# Computed density of states near the Fermi level, distance to the site's neighbours and change in volume per atom for point defects in crystals that contain ruthenium

Listed here are density of states near the Fermi level, distance to the site's neighbours and change in volume per atom for 16 point defects in crystals that contain ruthenium. The values were obtained from calculations with r2SCAN in VASP.

```
crystal     crystal structure                                            defect  DOS within 0.4 eV of the Fermi level (states/eV per atom)  mean distance to neighbours (Å)  change in volume (%)
IrRuO4                   Cmmm                        Sb-doped, cell of 24 atoms                                                      0.450                            1.992                 1.407
Ba3ZnRu2O9              P-3m1                        Rh-doped, cell of 30 atoms                                                      0.625                            2.003                 0.192
TiRu                CsCl type                        Sc-doped, cell of 32 atoms                                                      0.232                            2.709                 0.785
AgPtRu2                  P3m1                                          16.7% Au                                                      0.668                            2.842                 2.440
RuTe2                    Pa-3                                            25% In                                                      0.411                            2.979                 9.332
Nb2Co3Ru3               P-4m2                                          16.7% Au                                                      0.907                            2.696                 1.419
BaRu2As2               I4/mmm                                            25% Zn                                                      0.510                            2.495                −0.912
Ba2HfRuO6               Fm-3m                                           16.7% N                                                      0.166                            2.050                 1.596
TaNbCo3Ru3              P-4m2                                          8.33% Ir                                                      1.004                            2.683                 0.103
NiRu                     R-3m  25% Pt, −0.8% biaxial strain in the (0001) plane                                                      1.275                            2.593                 3.768
TaRu                     R-3m                        Ti-doped, cell of 32 atoms                                                      0.911                            2.829                −0.442
RuO2                   rutile                                           12.5% N                                                      0.616                            1.893                 0.623
LaRu2P2                I4/mmm                        Sr-doped, cell of 25 atoms                                                      0.448                            3.347                 0.614
AlRu                CsCl type                                          6.25% Sb                                                      0.684                            2.613                 1.475
SrRuO3                 I4/mcm                                           4.17% N                                                      0.270                            1.782                 0.019
RhRu9                   P-6m2                                          11.1% Pd                                                      0.913                            2.735                 0.999
```

The change in volume per atom ranges from −0.912 % for BaRu2As2 with 25% Zn to 9.332 % for RuTe2 with 25% In. Within this set, the distance to the site's neighbours and the change in volume per atom vary without a clear connection.